We calculated volume per atom, net spin moment per atom and density for 17 crystals of space group P-4m2 with PBE, using VASP 6.6.1, and put the results in the table below. The mean atomic mass is fixed by the formula alone and isn't an output of the calculations. As a rule, PBE gives slightly larger volumes than measured, and therefore slightly lower densities.

\begin{tabular}{lrrrr}
\hline
crystal & mean atomic mass (u) & volume per atom (Å³) & net moment per atom (μB) & density (g/cm³) \\
\hline
Fe2Co3Pt3 & 109.2 & 13.1 & 1.52 & 13.8 \\
MnCoNi3Pt3 & 109.4 & 13.2 & 1.12 & 13.8 \\
Fe3Ni3Pt2 & 91.7 & 12.6 & 1.42 & 12.1 \\
HfFeNi & 97.7 & 13.9 & 0.50 & 11.6 \\
Mn3Fe3Pt2 & 90.3 & 13.7 & 2.36 & 11.0 \\
Fe2CuAuSb2 & 102.6 & 17.1 & 0.71 & 10.0 \\
Fe2Co3Pd3 & 76.0 & 13.0 & 1.50 & 9.7 \\
Fe2CuAuAs2 & 87.0 & 15.2 & 0.72 & 9.5 \\
Fe2Co3Ni3 & 58.1 & 11.1 & 1.51 & 8.7 \\
Ta2MoSiO8 & 51.2 & 10.5 & 0.25 & 8.1 \\
TaVO4 & 49.3 & 10.2 & 0.33 & 8.0 \\
HfTi2TaO8 & 48.6 & 10.6 & 0.08 & 7.6 \\
Mn3NiN & 47.5 & 11.1 & 0.00 & 7.1 \\
Na2MnZnBi2 & 97.4 & 26.3 & 0.00 & 6.2 \\
Li2TiCoAs2 & 45.1 & 16.1 & 0.12 & 4.7 \\
TiAl2GaAs4 & 58.9 & 24.0 & 0.12 & 4.1 \\
TiNbS4 & 44.8 & 18.6 & 0.16 & 4.0 \\
\hline
\end{tabular}

Here net spin moment per atom neither rises nor falls all the way as one element moves down its group: Fe2Co3Ni3 1.51 μB, Fe2Co3Pd3 1.50 μB, Fe2Co3Pt3 1.52 μB. In most cases, a crystal with a higher density also has a larger net spin moment per atom. HfFeNi and Fe2Co3Ni3 don't follow the trend. The density of HfFeNi is 11.6 g/cm³, that of Fe2Co3Ni3 8.7 g/cm³, yet HfFeNi has the smaller net spin moment per atom: 0.50 μB against 1.51 μB. If you split off the 4 crystals that contain platinum, their average net spin moment per atom is 1.60 μB, compared with 0.46 μB for the others.